**Longitudinal speed of sound, formation energy and estimated Vickers hardness for crystals of three elements**

For 6 crystals of three elements, the table shows longitudinal speed of sound, formation energy and estimated Vickers hardness. These are results of MACE-MPA-0 calculations run in MACE 0.3.16.

```
crystal   structure  longitudinal speed of sound (km/s)  formation energy (eV/atom)  estimated Vickers hardness (GPa)
GeSn3C2      C222_1                               4.699                       0.621                              5.35
In5P4N          R3m                               4.749                      -0.084                              4.30
AlIn5P6          Cm                               5.195                      -0.289                              4.73
Ga5As4P          Cm                               4.905                      -0.367                              5.53
Ga5As2P3        R3m                               5.375                      -0.393                              6.07
AlGa5N6          R3                               7.315                      -0.691                             15.50
```

As a rule, though with exceptions, a crystal with a higher formation energy here has a lower longitudinal speed of sound. One exception: AlIn5P6 has a higher formation energy than Ga5As4P, -0.289 eV/atom against -0.367 eV/atom, but a higher longitudinal speed of sound, 5.195 km/s against 4.905 km/s. At the top of the range in formation energy stands GeSn3C2, with 0.621 eV/atom. At the bottom stands AlGa5N6, with -0.691 eV/atom.